### Calculated band gap and volume per atom of crystals that contain zinc

The band gap and volume per atom given here for 8 crystals that contain zinc are calculated values, obtained with PBE+D3(BJ) in CP2K.

| crystal | band gap (eV) | volume per atom (Å³) |
|---|---|---|
| ZnHgTeSe (P3m1) | 0.0 | 28.87 |
| LaZn2Al2 (P-3m1) | 0.0 | 22.09 |
| ZnGeAs2 (P-4m2) | 0.0 | 22.82 |
| Zn3CdTeSe3 (Pmm2) | 0.8 | 25.72 |
| Zn2GeSnN4 (Pc) | 0.9 | 12.67 |
| ZnIn4CdO8 (F-43m) | 1.0 | 13.76 |
| ZnIn2O4 (spinel) | 1.2 | 13.11 |
| Mg3ZnO4 (P-43m) | 2.6 | 12.20 |

In most cases, the volume per atom is smaller where the band gap is larger. An exception is formed by Zn3CdTeSe3 and LaZn2Al2: Zn3CdTeSe3 has the larger band gap (0.8 eV against 0.0 eV), yet its volume per atom is larger (25.72 Å³ against 22.09 Å³). For the 3 crystals that contain oxygen, the mean band gap amounts to 1.6 eV. For all others it is 0.3 eV.

It is usual for PBE+D3(BJ) to give band gaps smaller than the measured values. Some of these crystals exist only on paper, and calculations of this kind do not reveal whether all of them can be made.